## Table: mean nearest-neighbour distance, shear modulus, density and elastic constant C12, crystals that contain cadmium

Calculated mean nearest-neighbour distance, shear modulus, density and elastic constant C12 for 11 crystals that contain cadmium (r2SCAN, the unnamed code).

| crystal | mean nearest-neighbour distance (Å) | shear modulus (GPa) | density (g/cm³) | C12 (GPa) |
|---|---|---|---|---|
| La2MnCdO6 (R-3) | 2.033 | 42 | 7.0 | 126.5 |
| CdHg4S5 (I-4m2) | 2.560 | 15 | 6.9 | 38.5 |
| ZnCd3Te2Se2 (P3m1) | 2.650 | 15 | 5.6 | 36.1 |
| Ca3La3CdPb (R-3m) | 3.543 | 19 | 5.4 | 17.6 |
| MgCdS2 (P-3m1) | 2.665 | 30 | 4.4 | 59.7 |
| CdGeAs2 (I-42d) | 2.496 | 31 | 5.5 | 46.2 |
| CdTe (R3m) | 2.839 | 14 | 5.7 | 32.9 |
| ZnCdO2 (R3m) | 2.015 | 24 | 6.3 | 92.6 |
| Cd3TeSeS (P3m1) | 2.648 | 15 | 5.4 | 40.7 |
| CdSnO3 (R32) | 2.106 | 54 | 7.2 | 155.6 |
| CdCO3 (R-3c) | 1.489 | 36 | 5.0 | 100.3 |

Of all entries, CdSnO3 shows the highest elastic constant C12 (155.6 GPa) and Ca3La3CdPb the lowest (17.6 GPa). There is a general tendency here for a higher elastic constant C12 to go with a higher shear modulus. CdHg4S5 goes against this: its elastic constant C12 is higher than that of Ca3La3CdPb (38.5 GPa against 17.6 GPa), yet its shear modulus of 15 GPa is lower than the 19 GPa of Ca3La3CdPb. Mean elastic constant C12: 118.8 GPa for the 4 crystals that contain oxygen, 38.8 GPa for the rest.